**Table of band gaps, crystals that contain oxygen**

This table covers 14 crystals that contain oxygen. The columns give band gaps, calculated with LDA+U in Elk. The crystal structures were relaxed beforehand with PBE, a different method. The column for mean atomic mass is not a result of the calculations. It is taken from the formula.

| crystal | structure | band gap (eV) | mean atomic mass (u) |
|---|---|---|---|
| SrSnO3 | cubic perovskite | 0.8 | 51 |
| PbZrO3 | cubic perovskite | 2.2 | 69 |
| ZnO | zinc blende | 1.1 | 41 |
| SrZrO3 | cubic perovskite | 3.2 | 45 |
| SrTiO3 | cubic perovskite | 2.0 | 37 |
| MgO | zinc blende | 3.4 | 20 |
| SrHfO3 | cubic perovskite | 3.6 | 63 |
| BaTiO3 | cubic perovskite | 1.8 | 47 |
| BaZrO3 | cubic perovskite | 3.1 | 55 |
| HfPbO3 | cubic perovskite | 2.3 | 87 |
| CdO | zinc blende | 0.0 | 64 |
| PbTiO3 | cubic perovskite | 2.0 | 61 |
| HgO | zinc blende | 0.0 | 108 |
| ZnO | rock salt | 1.3 | 41 |

Here the band gap says little about the mean atomic mass. No clear trend is seen. For the 9 crystals that have the cubic perovskite structure, the band gap averages 2.3 eV. For the remaining crystals it averages 1.2 eV. Going down the group, the band gap rises steadily: SrTiO3 2.0 eV, SrZrO3 3.2 eV, SrHfO3 3.6 eV.